**Results for Poisson's ratio, transverse speed of sound and longitudinal speed of sound of crystals that contain oxygen**

Calculated values of the Poisson's ratio, transverse speed of sound and longitudinal speed of sound are reported here for 15 crystals that contain oxygen. All calculations were carried out in VASP at the HSE06 level.

\begin{tabular}{lrrrr}
\hline
crystal & structure & Poisson's ratio & transverse speed of sound (km/s) & longitudinal speed of sound (km/s) \\
\hline
Al4CN2O & I-42m & 0.26 & 5.9 & 10.3 \\
MgAl2O4 & spinel & 0.28 & 5.5 & 9.8 \\
Sr2NbAlO6 & Fm-3m & 0.24 & 4.6 & 7.8 \\
Zr2SiGeO8 & I-4m2 & 0.31 & 4.4 & 8.4 \\
ZrSiGeSnO8 & I-4m2 & 0.31 & 4.1 & 7.9 \\
ZrHfSiGeO8 & I-4m2 & 0.30 & 4.1 & 7.7 \\
MgGa2O4 & spinel & 0.30 & 4.1 & 7.6 \\
Ba2TiSnO6 & P4mm & 0.23 & 3.8 & 6.5 \\
Hf2SiGeO8 & I-4m2 & 0.30 & 3.8 & 7.2 \\
Ba2HfTiO6 & P4mm & 0.23 & 3.8 & 6.4 \\
Ba2TiPbO6 & Fm-3m & 0.25 & 3.5 & 6.1 \\
MgZnO2 & P3m1 & 0.34 & 3.4 & 6.9 \\
Nb2O5 & C2/m & 0.33 & 2.7 & 5.3 \\
YBiO3 & P3m1 & 0.34 & 2.3 & 4.7 \\
Ta2O5 & C2/m & 0.34 & 2.1 & 4.3 \\
\hline
\end{tabular}

Where the longitudinal speed of sound is higher, the transverse speed of sound is mostly higher too. One exception is given by MgZnO2, whose longitudinal speed of sound (6.9 km/s) is higher than that of Ba2HfTiO6 (6.4 km/s) while its transverse speed of sound (3.4 km/s) is lower than that of Ba2HfTiO6 (3.8 km/s).